For each of 12 crystals that contain oxygen the table gives minimum direct gap and volume per atom from WC calculations run in SIESTA.

```
crystal    structure  minimum direct gap (eV)  volume per atom (Å³)
ZnGaTlO4         R3m                      0.4                 12.40
ZrHf2SiO8       Pmm2                      1.6                 10.53
SrSnO3          Imma                      1.7                 13.53
TiO2          rutile                      1.8                 10.39
Ba2BiSbO6        R-3                      2.3                 15.93
LiO             C2/m                      2.7                  9.07
LaAl2BiO6        R32                      2.8                 10.86
Ba2ZnWO6       Fm-3m                      3.0                 13.32
LiNbO3          C2/m                      3.6                 12.01
Ba2LaTaO6       C2/m                      3.7                 15.97
Sc2HfO5       Cmc2_1                      4.7                 13.28
HfSiO4      I4_1/amd                      5.7                 10.71
```

The table shows no clear relation between volume per atom and minimum direct gap. HfSiO4 has the largest minimum direct gap in the table (5.7 eV), and ZnGaTlO4 has the smallest minimum direct gap (0.4 eV).